The densities of states near the Fermi level of 8 crystals that contain tin were calculated with PBE+D3(BJ) by means of VASP 6.6.1. The values are reported in the table below. Prior to these calculations, the structures had been relaxed with PBE. It should be borne in mind that the mean atomic mass is determined by the chemical formula alone and was not calculated.

```
crystal   structure  mean atomic mass (u)  DOS within 0.2 eV of the Fermi level (states/eV per atom)
Hg5Sn           R32                 186.9                                                      0.347
CdSnTe3         R3m                 122.8                                                      0.555
Ge2SnPb        P3m1                 117.8                                                      0.111
In5Sn           R32                 115.5                                                      0.515
CuSnTeSe        R3m                  97.2                                                      0.394
LiSnTeSe        R3m                  83.1                                                      0.330
SnGeSiC        P3m1                  57.9                                                      0.066
SnGeSiC         R3m                  57.9                                                      0.048
```

The density of states near the Fermi level ranges from 0.048 states/eV per atom for SnGeSiC (R3m) to 0.555 states/eV per atom for CdSnTe3. The mean atomic mass and the density of states near the Fermi level are broadly related in the same sense, a higher mean atomic mass usually going with a higher density of states near the Fermi level. An exception is provided by Hg5Sn and In5Sn. The mean atomic mass is higher for Hg5Sn, at 186.9 u compared with 115.5 u, yet the density of states near the Fermi level of Hg5Sn is lower, at 0.347 states/eV per atom compared with 0.515 states/eV per atom.